**Substitution energy and change in volume per atom in aluminium-doped crystals that contain germanium**

Below are substitution energy and change in volume per atom for 7 aluminium-doped crystals that contain germanium. All values come from PET-OMAD-S calculations run in UPET.

| crystal | crystal structure | defect | substitution energy (eV) | change in volume (%) |
|---|---|---|---|---|
| SiGeO4 | Cmmm | Al-doped, cell of 24 atoms | 1.123 | 2.0 |
| Si4Ge | Cm | Al-doped, cell of 30 atoms | 0.481 | 0.9 |
| Si3Ge | C2/m | Al-doped, cell of 32 atoms | 0.457 | 0.5 |
| Si5Ge7 | R3 | Al-doped, cell of 24 atoms | 0.440 | 1.0 |
| Ti4Si5Ge3 | C2 | Al-doped, cell of 36 atoms | 0.218 | 0.1 |
| SiGe2Sn | P3m1 | Al-doped, cell of 36 atoms | 0.110 | -1.1 |
| SiGe4C5 | Cm | Al-doped, cell of 30 atoms | -0.193 | 0.2 |

Al-doped SiGeO4 and Al-doped SiGe4C5 mark the two ends of the range in substitution energy, with 1.123 eV and -0.193 eV. For most crystals, the higher the substitution energy, the larger the change in volume per atom. Al-doped Si4Ge and Al-doped Si5Ge7 go against this. Al-doped Si4Ge has the higher substitution energy (0.481 eV against 0.440 eV), yet its change in volume per atom, 0.9 %, is smaller than that of Al-doped Si5Ge7, 1.0 %. Defect energies are given for neutral defects, with atoms exchanged with the pure elements.